## Change in volume per atom and distance to the site's neighbours across niobium-doped crystals

Here are 12 niobium-doped crystals, each with its change in volume per atom and distance to the site's neighbours. The numbers come from calculations with r2SCAN, run in the unnamed plane-wave code.

| crystal | crystal structure | defect | change in volume (%) | mean distance to neighbours (Å) |
|---|---|---|---|---|
| In | I4/mmm | Nb-doped, cell of 32 atoms | -2.8 | 3.1652 |
| PbSe | rock salt | Nb-doped, cell of 54 atoms | -1.2 | 2.7895 |
| Ta3Pb | Pm-3n | Nb-doped, cell of 32 atoms | 0.0 | 3.1079 |
| Au5Sn | R32 | Nb-doped, cell of 24 atoms | 0.1 | 2.9334 |
| Ti2SnC | P6_3/mmc | Nb-doped, +1.6% biaxial strain in the (0001) plane, cell of 32 atoms | 0.2 | 2.1844 |
| Au | fcc | Nb-doped, cell of 27 atoms | 0.2 | 2.8871 |
| Ti4Co4SbAs3 | P-43m | Nb-doped, cell of 24 atoms | 0.8 | 2.4578 |
| WSi2 | P6_222 | Nb-doped, cell of 27 atoms | 0.9 | 2.6337 |
| TiH2 | fluorite | Nb-doped, cell of 24 atoms | 1.4 | 1.9431 |
| LiTaO3 | R3c | Nb-doped, cell of 40 atoms | 1.5 | 2.1885 |
| AlN | wurtzite | Nb-doped, cell of 48 atoms | 1.5 | 2.1002 |
| CoSi | P2_13 | Nb-doped, cell of 32 atoms | 4.1 | 2.6248 |

There is a clear tendency here. The distance to the site's neighbours is usually smaller when the change in volume per atom is larger. Compare Nb-doped CoSi with Nb-doped Ti2SnC. The change in volume per atom is 4.1 % for Nb-doped CoSi and 0.2 % for Nb-doped Ti2SnC. The distance to the site's neighbours is 2.6248 Å for Nb-doped CoSi and 2.1844 Å for Nb-doped Ti2SnC. So Nb-doped CoSi has the larger change in volume per atom but the larger distance to the site's neighbours. Nb-doped CoSi has the largest change in volume per atom in the table. The smallest belongs to Nb-doped In.